## Calculated volume per atom, band gap and density of states near the Fermi level of crystals that contain silver

Below are the volume per atom, band gap and density of states near the Fermi level of 8 crystals that contain silver. These were computed, not measured. We used SCAN+rVV10 as run in VASP 6.6.1.

```
crystal	volume per atom (Å³)	band gap (eV)	DOS within 0.2 eV of the Fermi level (states/eV per atom)
Ag3Sn (Pmmn)	18.33	0.00	0.2
MnAg3 (Cu3Au type)	16.59	0.00	0.4
AgPd2Sn (P4/mmm)	16.56	0.00	0.6
Al5Ag (P4/mmm)	16.04	0.00	0.4
AgPt2 (I4/mmm)	15.35	0.00	1.1
AgO (P4_2/mmc)	14.25	0.00	0.4
CuAg (R-3m)	14.25	0.00	0.3
Cu5Ag (P4/mmm)	12.19	0.00	0.3
```

Of all the crystals, Ag3Sn reached the largest volume per atom: 18.33 Å³. Cu5Ag had the smallest volume per atom: 12.19 Å³. Volume per atom and density of states near the Fermi level showed no clear relation in this table.